### Outward shift of the neighbours and defect formation energy for a set of oxygen vacancies

Here you will find 10 oxygen vacancies, each with its outward shift of the neighbours and defect formation energy. None of these values are measured. They come from PET-MAD-S 1.6 calculations run in UPET 0.3.1.

```
crystal,crystal structure,defect,mean outward shift of neighbours (Å),defect formation energy (eV)
TiO2,Pbcn,"O vacancy, cell of 23 atoms",0.199,0.95
MgO,rock salt,"O vacancy, cell of 53 atoms",-0.021,1.92
IrO2,P4_2/mnm,"O vacancy, cell of 23 atoms",-0.165,2.63
Ta2O5,Cm,"O vacancy (site 11 of 11), cell of 41 atoms",-0.012,0.84
Ag3O4,P2_1/c,"O vacancy (site 1 of 2), cell of 27 atoms",-0.183,0.76
RuO2,P4_2/mnm,"O vacancy, cell of 23 atoms",-0.065,2.11
MoO3,P2_1/c,"O vacancy (site 2 of 6), cell of 31 atoms",0.463,0.59
CuO,P4_2/mmc,"O vacancy, cell of 31 atoms",-0.125,0.83
HfO2,P2_1/c,"O vacancy (4-fold site), cell of 23 atoms",-0.006,1.58
AgO,I4_1/a,"O vacancy, cell of 31 atoms",-0.206,0.88
```

Sorting by outward shift of the neighbours does not put the crystals in any recognisable order of defect formation energy. The O vacancy in MoO3 has the largest outward shift of the neighbours in the table, at 0.463 Å. The smallest outward shift of the neighbours belongs to the O vacancy in AgO, at -0.206 Å.